### Table of Fermi velocity and density of states near the Fermi level for crystals that contain platinum

Calculations with r2SCAN in GPAW 26.7.0 were carried out for 15 crystals that contain platinum, and the resulting Fermi velocity and density of states near the Fermi level are collected in the table. Prior to these calculations, the geometries were relaxed using another method, PBEsol. The mean atomic mass in the table is not a result of the calculations but follows directly from the formula.

```json
[
  {"crystal": "Pt3Sn", "structure": "Cu3Au type", "mean Fermi velocity (×10⁵ m/s)": 3.29, "DOS within 0.2 eV of the Fermi level (states/eV per atom)": 0.3, "mean atomic mass (u)": 175.99},
  {"crystal": "GaPt3", "structure": "Cu3Au type", "mean Fermi velocity (×10⁵ m/s)": 3.66, "DOS within 0.2 eV of the Fermi level (states/eV per atom)": 0.6, "mean atomic mass (u)": 163.74},
  {"crystal": "PdPt", "structure": "P4/mmm", "mean Fermi velocity (×10⁵ m/s)": 3.56, "DOS within 0.2 eV of the Fermi level (states/eV per atom)": 1.7, "mean atomic mass (u)": 150.75},
  {"crystal": "NiPt2", "structure": "fluorite", "mean Fermi velocity (×10⁵ m/s)": 3.15, "DOS within 0.2 eV of the Fermi level (states/eV per atom)": 0.7, "mean atomic mass (u)": 149.62},
  {"crystal": "MnGaPt2", "structure": "Heusler", "mean Fermi velocity (×10⁵ m/s)": 7.67, "DOS within 0.2 eV of the Fermi level (states/eV per atom)": 0.4, "mean atomic mass (u)": 128.71},
  {"crystal": "CoPt", "structure": "P4/mmm", "mean Fermi velocity (×10⁵ m/s)": 4.69, "DOS within 0.2 eV of the Fermi level (states/eV per atom)": 0.7, "mean atomic mass (u)": 127.01},
  {"crystal": "MnCoPt2", "structure": "P3m1", "mean Fermi velocity (×10⁵ m/s)": 6.22, "DOS within 0.2 eV of the Fermi level (states/eV per atom)": 0.4, "mean atomic mass (u)": 126.01},
  {"crystal": "PtIrSiGe", "structure": "P4mm", "mean Fermi velocity (×10⁵ m/s)": 5.68, "DOS within 0.2 eV of the Fermi level (states/eV per atom)": 0.3, "mean atomic mass (u)": 122.00},
  {"crystal": "NiPtMo", "structure": "Imm2", "mean Fermi velocity (×10⁵ m/s)": 4.41, "DOS within 0.2 eV of the Fermi level (states/eV per atom)": 0.6, "mean atomic mass (u)": 116.57},
  {"crystal": "Co2Pt", "structure": "CdI2 type", "mean Fermi velocity (×10⁵ m/s)": 4.56, "DOS within 0.2 eV of the Fermi level (states/eV per atom)": 0.7, "mean atomic mass (u)": 104.32},
  {"crystal": "AlCuPt", "structure": "I4mm", "mean Fermi velocity (×10⁵ m/s)": 9.11, "DOS within 0.2 eV of the Fermi level (states/eV per atom)": 0.3, "mean atomic mass (u)": 95.20},
  {"crystal": "Fe2CoPt", "structure": "I4/mmm", "mean Fermi velocity (×10⁵ m/s)": 3.66, "DOS within 0.2 eV of the Fermi level (states/eV per atom)": 0.9, "mean atomic mass (u)": 91.43},
  {"crystal": "LiGa2Pt", "structure": "Heusler", "mean Fermi velocity (×10⁵ m/s)": 11.16, "DOS within 0.2 eV of the Fermi level (states/eV per atom)": 0.2, "mean atomic mass (u)": 85.37},
  {"crystal": "Al2Pt", "structure": "antifluorite", "mean Fermi velocity (×10⁵ m/s)": 10.44, "DOS within 0.2 eV of the Fermi level (states/eV per atom)": 0.4, "mean atomic mass (u)": 83.01},
  {"crystal": "Li2Pt", "structure": "P6/mmm", "mean Fermi velocity (×10⁵ m/s)": 8.70, "DOS within 0.2 eV of the Fermi level (states/eV per atom)": 0.2, "mean atomic mass (u)": 69.65}
]
```

The lowest Fermi velocity is obtained for NiPt2 (3.15 ×10⁵ m/s) and the highest Fermi velocity for LiGa2Pt (11.16 ×10⁵ m/s). Where a crystal has a higher mean atomic mass than another, its Fermi velocity is in most cases lower. A counterexample is given by MnGaPt2 and Fe2CoPt. Although MnGaPt2 has the higher mean atomic mass (128.71 u against 91.43 u), a higher Fermi velocity is obtained for it (7.67 ×10⁵ m/s against 3.66 ×10⁵ m/s).